Films that contain silver and their work function and density of states near the Fermi level

All entries are calculated values: the work function and density of states near the Fermi level of 6 films that contain silver, computed with r2SCAN using VASP 6.6.1. The crystal structures used here had previously been relaxed with LDA.

| crystal | crystal structure | film | work function (eV) | DOS within 0.2 eV of the Fermi level (states/eV per atom) |
|---|---|---|---|---|
| Ag2F(11-20) | CdI2 type | 4.3 Å | 4.2 | 0.23 |
| MgAg2(001) | Immm | 13.3 Å | 4.2 | 0.28 |
| Al2CuAg(110) | P4mm | 6.0 Å | 4.4 | 0.35 |
| ZrTiAg(001) | – | 12 Å, Zr at the surface | 4.1 | 0.96 |
| HfTiAg(001) | – | 12 Å, Hf at the surface | 4.1 | 0.98 |
| Ti2Ag(001) | I4/mmm | 11.8 Å | 3.9 | 1.46 |

No crystal in the table exceeds the density of states near the Fermi level of Ti2Ag(001) (1.46 states/eV per atom), and none falls below that of Ag2F(11-20) (0.23 states/eV per atom). Work function and density of states near the Fermi level are negatively correlated in this set: crystals whose work function is larger mostly have a lower density of states near the Fermi level. This does not apply to every pair. Al2CuAg(110) has a larger work function than Ag2F(11-20) (4.4 eV and 4.2 eV) and nevertheless a higher density of states near the Fermi level (0.35 states/eV per atom and 0.23 states/eV per atom). The mean density of states near the Fermi level is 1.13 states/eV per atom for the 3 crystals that contain titanium and 0.29 states/eV per atom for all other crystals in the table.